Point defects in crystals that contain gallium: maximum shift of a host atom and outward shift of the neighbours

This section treats 10 point defects in crystals that contain gallium. The table gives their maximum shift of a host atom and outward shift of the neighbours, each computed with SevenNet-0 in SevenNet.

| crystal | crystal structure | defect | max. shift of a host atom (Å) | mean outward shift of neighbours (Å) |
|---|---|---|---|---|
| GaInAs2 | P-4m2 | As vacancy, cell of 31 atoms | 0.6 | -0.393 |
| Ga4As3P | I-42m | As vacancy (site 2 of 2), cell of 31 atoms | 0.5 | -0.261 |
| Al4GaAsP4 | Cm | Al vacancy (site 1 of 4), cell of 29 atoms | 0.3 | -0.257 |
| Ga3InN4 | P3m1 | N vacancy (site 2 of 4), cell of 31 atoms | 0.2 | -0.096 |
| Ga2Te5 | I4/m | Ga vacancy, cell of 27 atoms | 0.2 | 0.176 |
| ScGaCu2O4 | P-3m1 | Ga-on-Sc antisite, cell of 32 atoms | 0.1 | -0.066 |
| AlGaCu2O4 | P-3m1 | Cu-on-Al antisite, −1.2% biaxial strain in the (0001) plane, cell of 32 atoms | 0.1 | 0.093 |
| Al7GaAs8 | C2/m | Al-on-As antisite (site 1 of 3), cell of 32 atoms | 0.1 | 0.047 |
| Ga4In2Sb5As | Pm | Sb vacancy (site 2 of 5), cell of 23 atoms | 0.1 | 0.036 |
| Al5GaN6 | Cm | N vacancy (site 3 of 6), cell of 35 atoms | 0.0 | -0.013 |

For the outward shift of the neighbours, the Ga vacancy in Ga2Te5 marks the upper end of the table at 0.176 Å, and the As vacancy in GaInAs2 marks the lower end at -0.393 Å. The table shows a general tendency for the outward shift of the neighbours to drop as the maximum shift of a host atom grows.

The Ga vacancy in Ga2Te5 and the N vacancy in Al5GaN6 depart from the trend. With a maximum shift of a host atom of 0.2 Å, the Ga vacancy in Ga2Te5 exceeds the N vacancy in Al5GaN6 (0.0 Å), yet the outward shift of the neighbours of the Ga vacancy in Ga2Te5, 0.176 Å, is larger than that of the N vacancy in Al5GaN6, -0.013 Å. The 5 crystals that contain arsenic have a mean outward shift of the neighbours of -0.166 Å, the others one of 0.019 Å.